The following table holds results for 10 lithium interstitials, namely their defect formation energy and maximum shift of a host atom. These were computed with r2SCAN in GPAW 26.7.0.

| crystal | crystal structure | defect | defect formation energy (eV) | max. shift of a host atom (Å) |
|---|---|---|---|---|
| SiGe3 | P3m1 | Li interstitial, cell of 37 atoms | 0.28 | 0.06 |
| SiGe | P6_3mc | Li interstitial, cell of 33 atoms | 0.38 | 0.06 |
| AlAs | zinc blende | Li interstitial, cell of 55 atoms | 0.48 | 0.06 |
| Al2AsP | R3m | Li interstitial, cell of 29 atoms | 0.53 | 0.06 |
| Li | bcc | Li interstitial, cell of 33 atoms | 0.61 | 1.22 |
| LiC | Immm | Li interstitial, cell of 33 atoms | 0.65 | 0.19 |
| Al5InAs6 | Cm | Li interstitial, cell of 25 atoms | 0.66 | 0.10 |
| LiHS | Pmc2_1 | Li interstitial, cell of 25 atoms | 0.84 | 0.75 |
| B | R-3m | Li interstitial, cell of 49 atoms | 0.86 | 0.07 |
| SrH2 | Pnma | Li interstitial, cell of 25 atoms | 1.97 | 0.38 |

In this table, a larger maximum shift of a host atom mostly goes along with a higher defect formation energy. One exception is the Li interstitial in Li compared with the Li interstitial in B: its maximum shift of a host atom is larger, 1.22 Å against 0.07 Å, but its defect formation energy of 0.61 eV is lower than the 0.86 eV of the Li interstitial in B.

Defect energies in this workflow are for neutral defects, where atoms are exchanged with the pure elements.